### Calculated density of states near the Fermi level and lattice parameter a of crystals of space group P4/mmm that contain aluminium

The following table gives calculated values for 10 crystals of space group P4/mmm that contain aluminium. The density of states near the Fermi level and lattice parameter a were computed with r2SCAN+SOC, and all runs were performed with the unnamed code. Whether every one of these crystals can be prepared is not shown by calculations of this kind, and some exist only on paper.

```
crystal	DOS within 0.2 eV of the Fermi level (states/eV per atom)	a (Å)
TiAl2Ru3	0.63	3.03
Ti2AlMo	0.62	3.25
Ti3Al2W	0.61	3.23
TiTaAl5Mo	0.53	3.91
TaAlCu2	0.44	2.87
NbAl6W	0.39	3.82
TiTaVAl5	0.38	3.87
TiTaNbAl5	0.32	3.95
AlCu	0.27	2.85
Al2CuIr	0.25	2.96
```

Among all entries, the lattice parameter a is largest for TiTaNbAl5, with 3.95 Å, and smallest for AlCu, with 2.85 Å. A comparison of density of states near the Fermi level and lattice parameter a across the table reveals no clear trend. A distinction can be drawn between the 3 crystals that contain copper, with a mean lattice parameter a of 2.89 Å, and the rest, with 3.58 Å.